**Calculated minimum optical phonon frequency and Debye temperature of crystals that contain rhodium**

The table lists 12 crystals that contain rhodium together with their minimum optical phonon frequency and Debye temperature. All values were calculated with SevenNet-0 in SevenNet 0.13.0.

```
crystal                min. optical phonon at Γ (cm⁻¹)  elastic Debye temperature (K)
TiRhAs (half-Heusler)                           151.40                         248.83
CuRh (WC type)                                  111.04                         329.27
Rh2W (Cmcm)                                      55.66                         272.36
Al2CoRh (P4/mmm)                                121.00                         392.28
NiCu2Rh2 (Immm)                                  84.56                         334.64
Co2RhMo (P3m1)                                   52.37                         279.82
RhIr2Mo (P3m1)                                   49.29                         256.40
Co13Rh3 (Cmm2)                                   64.26                         368.90
KInRh (half-Heusler)                            103.85                         204.17
NbCo3Rh3W (P-4m2)                                66.00                         291.38
MnZnNiRh (Pmmm)                                  72.06                         239.19
Al2CoRh (Heusler)                               132.85                         358.34
```

Sorting by the minimum optical phonon frequency does not put the Debye temperature in any clear order. The two quantities appear unrelated here. Look at the column for the minimum optical phonon frequency. Its largest entry, 151.40 cm⁻¹, is that of TiRhAs. Its smallest entry, 49.29 cm⁻¹, is that of RhIr2Mo.